# Results for crystals that contain sulfur: Poisson's ratio, elastic constant C13, bulk modulus and elastic constant C11

Using SevenNet at the SevenNet-l3i5+D3(BJ) level, we calculated the Poisson's ratio, elastic constant C13, bulk modulus and elastic constant C11 of 9 crystals that contain sulfur. The values are listed below.

| crystal | structure | Poisson's ratio | C13 (GPa) | bulk modulus (GPa) | C11 (GPa) |
|---|---|---|---|---|---|
| Ba2Hf7S16 | R-3 | 0.32 | 58.10 | 80 | 130.3 |
| Bi2Te2S | R-3m | 0.28 | 25.24 | 34 | 67.7 |
| Zr2Se3S | P3m1 | 0.27 | 18.23 | 40 | 101.3 |
| W2Mo2SeS7 | P3m1 | 0.30 | 14.43 | 59 | 190.9 |
| Hf4SeS7 | P3m1 | 0.25 | 13.87 | 42 | 125.1 |
| ZrTiS4 | P-3m1 | 0.21 | 11.68 | 42 | 130.4 |
| SiGeS4 | P-4m2 | 0.26 | 10.97 | 28 | 135.5 |
| TiSiS4 | P-4m2 | 0.27 | 8.79 | 27 | 99.0 |
| CSO | R3m | 0.07 | -2.62 | 3 | 7.1 |

The highest elastic constant C13 here is that of Ba2Hf7S16, 58.10 GPa, and the lowest is found for CSO, -2.62 GPa. There is a general tendency for the Poisson's ratio to rise with the elastic constant C13: a higher elastic constant C13 mostly goes with a higher Poisson's ratio. The trend does not hold everywhere. Compare Hf4SeS7 and TiSiS4, with an elastic constant C13 of 13.87 GPa and 8.79 GPa respectively. Although Hf4SeS7 has the higher elastic constant C13, its Poisson's ratio of 0.25 is lower than the 0.27 found for TiSiS4.